# Calculated distance to the site's neighbours and gap between filled and empty levels for point defects in crystals that contain zirconium

We use the unnamed code to calculate, with r2SCAN, the distance to the site's neighbours and gap between filled and empty levels of 7 point defects in crystals that contain zirconium. The table collects the results.

```
crystal     crystal structure                             defect  mean distance to neighbours (Å)  gap between filled and empty levels (eV)
SrZrTeO6                 P312         Ti-doped, cell of 54 atoms                           1.9793                                       3.3
ZrTi2Pb3O9               Pmm2          N-doped, cell of 30 atoms                           2.0915                                       0.0
ZrO2                   Pca2_1         Ca-doped, cell of 24 atoms                           2.3733                                       0.2
ZrS3                        –                    8.33% Cl, sheet                           2.5959                                       0.0
Zr2Te3Se                    –  Nb-doped, sheet, cell of 36 atoms                           2.8417                                       0.0
ZrPI                        –                      25% Te, sheet                           2.9872                                       0.0
Zr2SN2               P6_3/mmc          P-doped, cell of 40 atoms                           2.9914                                       0.0
```

The distance to the site's neighbours is largest for P-doped Zr2SN2 and smallest for Ti-doped SrZrTeO6: 2.9914 Å against 1.9793 Å. Crystals with a larger gap between filled and empty levels mostly have a smaller distance to the site's neighbours. The tendency fails for Ca-doped ZrO2 against N-doped ZrTi2Pb3O9: the gap between filled and empty levels of Ca-doped ZrO2 is larger (0.2 eV versus 0.0 eV), and still its distance to the site's neighbours is larger (2.3733 Å versus 2.0915 Å). The 3 crystals that contain oxygen have a mean distance to the site's neighbours of 2.1480 Å, while the others average 2.8540 Å.